The layer spacing and energy above the bulk in this table were calculated for 11 sheets that contain sulfur with r2SCAN+D3(BJ). The calculations were run in VASP 6.6.1.

| crystal | form | layer spacing (Å) | energy above the bulk (J/m²) |
|---|---|---|---|
| Hf3Te2Se2S2 | 2 layers | 6.49 | 0.335 |
| TiS2 | 5 layers | 6.01 | 0.420 |
| PdPt3S8 | 2 layers | 5.52 | 0.397 |
| In2S3 | 2 layers | 8.99 | 0.298 |
| HfTaTe2S2 | 3 layers | 6.52 | 0.428 |
| SiS2 | 2 layers | 5.55 | 0.308 |
| Pt2SnS6 | 2 layers | 5.73 | 0.329 |
| W2Se3S | 3 layers | 6.49 | 0.486 |
| InS | 3 layers | 8.19 | 0.265 |
| ZrSn2S6 | 2 layers | 5.97 | 0.304 |
| Hf2Sn2Se5S3 | 2 layers | 6.18 | 0.328 |

The layer spacing does not follow the energy above the bulk in any clear way here. At 0.486 J/m², the energy above the bulk of W2Se3S is the highest listed here. The lowest value, 0.265 J/m², is that of InS.